## Crystals of space group R-3m, calculated bulk modulus, shear modulus and mean nearest-neighbour distance

The table lists the bulk modulus, shear modulus and mean nearest-neighbour distance of 14 crystals of space group R-3m, calculated with PBE+D3(BJ) in VASP.

```
crystal,bulk modulus (GPa),shear modulus (GPa),mean nearest-neighbour distance (Å)
BP,168.58,164.8,1.854
MoS2,58.24,50.0,2.416
InP,58.11,30.6,2.389
As2Te2Se,44.32,29.9,2.805
Sb4Te5Se,40.13,25.9,3.011
Sb2S3,38.66,25.5,2.705
In2S3,41.76,23.8,2.583
Sc2Se3,39.22,23.7,2.641
Bi2Te3,38.16,23.2,3.104
Bi2Te2S,37.24,23.1,3.010
Sc2Te3,34.32,22.5,2.859
Y2Se3,33.25,17.9,2.791
La2Se3,30.28,11.5,2.934
CdI2,17.96,9.3,3.001
```

Range of the bulk modulus: from 17.96 GPa for CdI2 to 168.58 GPa for BP. Crystals with a higher shear modulus mostly have a higher bulk modulus as well. Counterexample: Sb4Te5Se and In2S3. Shear modulus: 25.9 GPa and 23.8 GPa. Bulk modulus: 40.13 GPa and 41.76 GPa. So Sb4Te5Se has the higher shear modulus and yet the lower bulk modulus.